Results for point defects in crystals that contain oxygen: maximum shift of a host atom and outward shift of the neighbours

Listed here are the maximum shift of a host atom and outward shift of the neighbours of 17 point defects in crystals that contain oxygen, as obtained from CHGNet 0.3.0+D3(BJ) calculations run in the chgnet package.

```
crystal    crystal structure                                                                 defect  max. shift of a host atom (Å)  mean outward shift of neighbours (Å)
Ba2HfTiO6              Fm-3m                                    Ti-on-Hf antisite, cell of 40 atoms                            0.1                                 -0.06
Li2HfWO6                  R3                       W-on-Li antisite (3-fold site), cell of 40 atoms                            0.1                                  0.01
Li2TaNbO6                 R3                      Nb-on-Li antisite (site 2 of 2), cell of 40 atoms                            0.2                                  0.01
ZrHfSi2O8              I-4m2                                    Zr-on-Hf antisite, cell of 48 atoms                            0.0                                  0.02
NiO2                   P-3m1  O vacancy, −0.5% biaxial strain in the (0001) plane, cell of 26 atoms                            0.1                                  0.05
AlInCdO4                Imma                                           Cd vacancy, cell of 27 atoms                            0.1                                  0.05
SrTiO3                P4/mmm  Ti vacancy, +1.5% biaxial strain in the (001) plane, cell of 29 atoms                            0.1                                  0.08
AlCuMo2O8                 P2                              O vacancy (site 2 of 4), cell of 23 atoms                            0.2                                  0.10
LiCo3O6                 C2/m                             Co vacancy (site 2 of 2), cell of 29 atoms                            1.7                                  0.14
LiTaO3                  Cmcm                                           Li vacancy, cell of 29 atoms                            0.2                                  0.14
ZnSiO3                   R32                                           Si vacancy, cell of 39 atoms                            0.3                                  0.20
NaCrO2                  R-3m                                           Cr vacancy, cell of 27 atoms                            0.2                                  0.21
Si2CO6                    C2                                     Si-on-C antisite, cell of 36 atoms                            0.2                                  0.21
ZrHfTi2O8                I-4                             Ti vacancy (site 1 of 2), cell of 23 atoms                            0.3                                  0.21
NaCoO2                  R-3m                                           Co vacancy, cell of 27 atoms                            0.2                                  0.21
MgZnO2                  P3m1                             Zn vacancy (site 2 of 3), cell of 35 atoms                            0.5                                  0.24
HfO2                       –                                    Hf vacancy, sheet, cell of 35 atoms                            0.3                                  0.28
```

Of the crystals in the table, the Hf vacancy in HfO2 has the largest outward shift of the neighbours (0.28 Å) and the Ti-on-Hf antisite in Ba2HfTiO6 the smallest (-0.06 Å). Crystals with a larger outward shift of the neighbours mostly have a larger maximum shift of a host atom as well. Compare the Ti vacancy in SrTiO3 with the Nb-on-Li antisite in Li2TaNbO6. The outward shift of the neighbours of the Ti vacancy in SrTiO3 is larger (0.08 Å against 0.01 Å), while its maximum shift of a host atom is smaller (0.1 Å against 0.2 Å), contrary to the tendency.